**Net spin moments per atom of crystals that contain gold**

For 10 crystals that contain gold I calculated the net spin moments per atom with LDA (VWN), using FLEUR, and collected the results below. Structures: relaxed earlier with PBEsol, then used as they were. Mean atomic mass comes from the formula alone, not from the calculations.

| crystal | structure | mean atomic mass (u) | net moment per atom (μB) |
|---|---|---|---|
| Zn2CrAu | P4/mmm | 94.93 | 0.8 |
| Mn2Ni3Au3 | P-4m2 | 109.61 | 1.1 |
| Mn2Co3Au3 | P-4m2 | 109.70 | 1.5 |
| Mn3Au2PtSb3 | P3m1 | 124.35 | 1.5 |
| MnAu | CsCl type | 125.95 | 2.0 |
| Mn2Au3Rh3 | P-4m2 | 126.19 | 0.9 |
| Eu2AuGe | Heusler | 143.38 | 3.4 |
| EuAg3Au2 | Cmmm | 144.92 | 1.2 |
| LaMnAu2 | P4/mmm | 146.95 | 1.0 |
| Mn2Au3Ir3 | P-4m2 | 159.68 | 0.9 |

Within this table, knowing the net spin moment per atom doesn't help much in guessing the mean atomic mass. The largest net spin moment per atom belongs to Eu2AuGe (3.4 μB), the smallest to Zn2CrAu (0.8 μB).